**Computed formation energy, effective electron mass and volume per atom across crystals that contain scandium**

This table summarizes formation energy, effective electron mass and volume per atom of 7 crystals that contain scandium, as computed at the PBE level with the unnamed code.

| crystal | structure | formation energy (eV/atom) | electron mass (mₑ) | volume per atom (Å³) |
|---|---|---|---|---|
| La2Y2Sc2O9 | P3m1 | -3.351 | 1.6 | 13.89 |
| SrSc4PbO8 | Amm2 | -3.022 | 0.9 | 13.06 |
| YScSiGeO7 | P1 | -2.868 | 0.5 | 12.96 |
| RbScO2 | P6_3/mmc | -2.650 | 0.7 | 14.97 |
| ScAl2BiO6 | R32 | -2.546 | 0.5 | 10.44 |
| Sc2InN3 | Immm | -1.111 | 0.4 | 12.01 |
| Sc3V3N8 | P-6 | -1.026 | 2.0 | 14.66 |

Crystals with a larger effective electron mass tend to have a larger volume per atom as well. An exception is La2Y2Sc2O9, whose effective electron mass of 1.6 mₑ exceeds that of RbScO2 (0.7 mₑ), yet whose volume per atom (13.89 Å³) is smaller than that of RbScO2 (14.97 Å³). We find the smallest effective electron mass for Sc2InN3, 0.4 mₑ, and the largest for Sc3V3N8, 2.0 mₑ.